Calculated minimum direct gaps of crystals that contain selenium

Using GPAW with r2SCAN, we computed the minimum direct gaps for a set of 11 crystals that contain selenium, listed in the table that follows. Before these calculations, all structures had been relaxed with rev-vdW-DF2. One column, the mean atomic mass, is simply worked out from the formula rather than calculated.

| crystal | mean atomic mass (u) | minimum direct gap (eV) |
|---|---|---|
| Ge4SeS3 (Pm) | 58 | 1.3 |
| Ge4Se3S (Pm) | 70 | 1.2 |
| Sc2Ge2Se5 (P-3m1) | 70 | 1.0 |
| GaSe (R3m) | 74 | 1.3 |
| Ge4TeSe2S (Pm) | 76 | 0.8 |
| SeBr (Aea2) | 79 | 1.5 |
| CdGeSe2 (R3m) | 86 | 0.5 |
| Ge2Sb2Se5 (P-3m1) | 87 | 0.2 |
| ZnPbSe2 (P3m1) | 108 | 1.7 |
| Pb4SeS3 (P4/mmm) | 125 | 0.5 |
| Pb2SeS (Amm2) | 131 | 1.2 |

Across this set, knowing the minimum direct gap of a crystal says little about its mean atomic mass. Splitting the table helps here: crystals that contain germanium (6 of them) average 0.8 eV in minimum direct gap, the remaining ones 1.2 eV.